## Table of change in volume per atom, distance to the site's neighbours and substitution energy for point defects in crystals that contain arsenic

The table lists change in volume per atom, distance to the site's neighbours and substitution energy for 11 point defects in crystals that contain arsenic, calculated with SevenNet-0 in SevenNet.

| crystal | crystal structure | defect | change in volume (%) | mean distance to neighbours (Å) | substitution energy (eV) |
|---|---|---|---|---|---|
| In3AsP2 | I-4m2 | Sb-doped, cell of 30 atoms | 1.63 | 2.7964 | 0.486 |
| AlIn2Sb2As | P3m1 | Cd-doped, cell of 24 atoms | 1.26 | 2.7804 | 0.017 |
| Al5SbAs4 | I-4 | Te-doped, cell of 40 atoms | -0.07 | 2.7084 | -0.293 |
| NbSiAs | P4/nmm | In-doped, cell of 24 atoms | 2.34 | 2.7017 | 1.962 |
| AlGaAsN | R3m | Te-doped, cell of 28 atoms | 2.01 | 2.6524 | 0.329 |
| AlGa2As3 | P6_3mc | Cd-doped, cell of 36 atoms | 1.32 | 2.6252 | 0.612 |
| InAs | wurtzite | Ge-doped, cell of 36 atoms | -0.81 | 2.5528 | 0.537 |
| GaInSbAs | R3m | Ti-doped, cell of 28 atoms | -1.33 | 2.5457 | -0.181 |
| Ga3AlAs4 | P-4m2 | Si-doped, +1% biaxial strain in the (001) plane, cell of 32 atoms | -0.31 | 2.4397 | 0.658 |
| Al3Ga4As5P2 | R3m | Si-doped, cell of 42 atoms | -0.34 | 2.4184 | 0.621 |
| GaAlAs2 | P-4m2 | P-doped, cell of 32 atoms | -0.83 | 2.4017 | -0.223 |

In this table, a larger distance to the site's neighbours usually comes with a larger change in volume per atom. The tendency fails for Cd-doped AlIn2Sb2As compared with Te-doped AlGaAsN. Its distance to the site's neighbours is larger (2.7804 Å against 2.6524 Å), but its change in volume per atom is smaller (1.26 % against 2.01 %). The largest change in volume per atom belongs to In-doped NbSiAs, at 2.34 %, and the smallest change in volume per atom to Ti-doped GaInSbAs, at -1.33 %.

All defects are neutral. Defect energies refer to exchange of atoms with the pure elements.